The following 9 crystals that contain boron are listed with their transverse speed of sound and minimum optical phonon frequency, as calculated in SIESTA 5.4.2 with LDA.

```
crystal           transverse speed of sound (km/s)  min. optical phonon at Γ (cm⁻¹)
InBP2 (P-4m2)                                 3.61                            120.2
BSbO4 (I4_1/amd)                              4.40                             71.1
HfTiB2 (P2_1/m)                               4.52                            159.5
GaBP2 (P-4m2)                                 4.76                            167.6
AlB2PN2 (Cm)                                  4.86                            184.6
B2PN (Cm)                                     6.03                            274.6
B2PN (P3m1)                                   7.90                            269.0
B2PN (P-4m2)                                  8.27                            407.6
BN (wurtzite)                                10.75                            475.2
```

Minimum optical phonon frequency ranges from 71.1 cm⁻¹ for BSbO4 to 475.2 cm⁻¹ for BN. As a tendency, transverse speed of sound is higher in crystals whose minimum optical phonon frequency is higher.

Compare InBP2 and BSbO4: minimum optical phonon frequency 120.2 cm⁻¹ against 71.1 cm⁻¹, transverse speed of sound 3.61 km/s against 4.40 km/s. Here the higher minimum optical phonon frequency comes with a transverse speed of sound that is lower. The 5 crystals that contain nitrogen have a mean minimum optical phonon frequency of 322.2 cm⁻¹, the others one of 129.6 cm⁻¹.